Single layers: mean nearest-neighbour distance and energy above the bulk

Here are 14 single layers, each with its mean nearest-neighbour distance and energy above the bulk. None of these numbers is measured. They come from MACE-MPA-0+D3(BJ) calculations that I ran in MACE 0.3.16.

| crystal | mean nearest-neighbour distance (Å) | energy above the bulk (J/m²) |
|---|---|---|
| Cu2Bi2SeSO2 | 2.336 | 2.16 |
| Hg6Si2O7 | 1.854 | 1.33 |
| PtS2 | 2.386 | 0.66 |
| WMoTe4 | 2.712 | 0.55 |
| HfPtS4 | 2.447 | 0.55 |
| WMoSe4 | 2.532 | 0.48 |
| ZrHf4Se10 | 2.679 | 0.43 |
| InSb3Te3Se3 | 2.859 | 0.42 |
| Sn3Se5S | 2.675 | 0.38 |
| Sn2SeS3 | 2.607 | 0.37 |
| GaIn3Se4 | 2.603 | 0.27 |
| BiI3 | 3.101 | 0.20 |
| MgI2 | 2.928 | 0.20 |
| CdCl2 | 2.675 | 0.19 |

The energies above the bulk range from 0.19 J/m² for CdCl2 up to 2.16 J/m² for Cu2Bi2SeSO2. The energy above the bulk and the mean nearest-neighbour distance largely move against each other: the higher the one, the smaller the other, as a rule. The rule does not hold for WMoTe4 compared with GaIn3Se4. Its energy above the bulk is higher (0.55 J/m² versus 0.27 J/m²), but its mean nearest-neighbour distance is larger (2.712 Å versus 2.603 Å).